### Mean nearest-neighbour distance and effective hole mass of crystals that contain tin

Below, 10 crystals that contain tin are compared by their mean nearest-neighbour distance and effective hole mass. Every entry is a calculated result, obtained with PBEsol in the unnamed code.

<table>
<tr><th>crystal</th><th>mean nearest-neighbour distance (Å)</th><th>hole mass (mₑ)</th></tr>
<tr><td>MgSn2Br6 (P-31m)</td><td>2.754</td><td>0.5</td></tr>
<tr><td>ZnSnPbSe4 (I-4)</td><td>2.553</td><td>0.8</td></tr>
<tr><td>Na2BeSnS4 (I-4)</td><td>2.310</td><td>0.6</td></tr>
<tr><td>Hf2SnO6 (P-3m1)</td><td>2.179</td><td>1.0</td></tr>
<tr><td>MgSn3O4 (P-1)</td><td>2.092</td><td>1.1</td></tr>
<tr><td>ZnSnO3 (R32)</td><td>2.029</td><td>1.6</td></tr>
<tr><td>Zn4Cd3SnO8 (Cm)</td><td>2.018</td><td>1.0</td></tr>
<tr><td>SiGe4SnN8 (C2/m)</td><td>1.927</td><td>0.8</td></tr>
<tr><td>Zr2SiSnO8 (P-1)</td><td>1.908</td><td>2.2</td></tr>
<tr><td>SiGe2SnO8 (P1)</td><td>1.730</td><td>3.7</td></tr>
</table>

Crystals with a larger mean nearest-neighbour distance tend to have a smaller effective hole mass. The tendency does not hold for MgSn3O4 and SiGe4SnN8. Of the two, MgSn3O4 has the larger mean nearest-neighbour distance, at 2.092 Å compared with 1.927 Å. Its effective hole mass, however, is larger: 1.1 mₑ compared with 0.8 mₑ. The mean nearest-neighbour distance ranges from 1.730 Å for SiGe2SnO8 to 2.754 Å for MgSn2Br6. With mean nearest-neighbour distances of 1.927 Å and 1.908 Å, SiGe4SnN8 and Zr2SiSnO8 are close in mean nearest-neighbour distance. In effective hole mass they are far apart, at 0.8 mₑ and 2.2 mₑ. Whether each of these crystals can actually be made is not shown by such calculations. Some are known only on paper.